## Calculated maximum atomic spin moments of crystals that contain oxygen

Calculations with HSE03, performed in VASP, provide the maximum atomic spin moments of 8 crystals that contain oxygen, which are shown in the table. All structures had first been relaxed using PBE, and these calculations start from the relaxed geometries. The mean atomic mass needs no calculation, since it is determined by the formula of each crystal.

| crystal | mean atomic mass (u) | max. spin moment of an atom (μB) |
|---|---|---|
| TiVO4 (Pmc2_1) | 27.13 | 1.045 |
| Pr2TiAlO6 (R-3) | 45.27 | 1.918 |
| TiFe2PbO6 (R3) | 46.28 | 4.133 |
| GaInCuO4 (R3m) | 44.58 | 0.772 |
| Li4CoCuO4 (P2/m) | 21.42 | 0.901 |
| SrCaScRuO6 (R3) | 36.97 | 2.166 |
| CsNdTi2O6 (P4/mmm) | 46.89 | 2.837 |
| TiAl3O6 (R3) | 22.48 | 0.920 |

The maximum atomic spin moment and the mean atomic mass tend to rise together: most crystals with a larger maximum atomic spin moment also have a higher mean atomic mass. Not every pair follows this rule. With 1.045 μB against 0.772 μB, TiVO4 has a larger maximum atomic spin moment than GaInCuO4, but its mean atomic mass is lower: 27.13 u compared with 44.58 u. Among the crystals in the table, TiFe2PbO6 has the largest maximum atomic spin moment, at 4.133 μB, and GaInCuO4 the smallest, at 0.772 μB.

Calculations of this kind do not show whether all of these crystals can be made, and some of them exist only on paper.